### Change in volume per atom and distance to the site's neighbours of point defects in crystals that contain silicon

Here we have calculated the change in volume per atom and distance to the site's neighbours for 11 point defects in crystals that contain silicon, using MACE-MPA-0 as the method and MACE as the program, and collected the results in a table.

| crystal | crystal structure | defect | change in volume (%) | mean distance to neighbours (Å) |
|---|---|---|---|---|
| Ni2PtIrSi4 | Pm | 6.25% As | 0.904 | 2.59 |
| Si3GeO8 | Immm | Ga-doped, cell of 36 atoms | 1.646 | 1.94 |
| SiGeSnN4 | Pm | V-doped, cell of 28 atoms | -1.914 | 1.84 |
| Si3N4 | I-43d | 6.25% O | 0.420 | 1.84 |
| ZrSiC2 | P6_3mc | 12.5% Sc, +1% biaxial strain in the (0001) plane | 0.106 | 2.16 |
| FeRu2Si | Heusler | Pd-doped, cell of 32 atoms | 0.323 | 2.59 |
| Si9Ge7 | P3m1 | 4.76% As | -0.184 | 2.48 |
| Si2Ge3Sn | Cm | P-doped, cell of 36 atoms | -0.879 | 2.40 |
| RuSi | P2_13 | Os-doped, cell of 32 atoms | 0.052 | 2.71 |
| Ta2Si3C5 | I-4m2 | 10% N | -0.759 | 1.97 |
| Co3NiSi8 | Cmmm | Fe-doped, cell of 24 atoms | 0.069 | 2.33 |

The distance to the site's neighbours and the change in volume per atom do not seem to follow each other in any clear way for the crystals listed. The distance to the site's neighbours of Ga-doped Si3GeO8 (1.94 Å) is almost equal to that of Ta2Si3C5 with 10% N (1.97 Å), and yet their values of change in volume per atom are clearly apart: 1.646 % for Ga-doped Si3GeO8 and -0.759 % for Ta2Si3C5 with 10% N.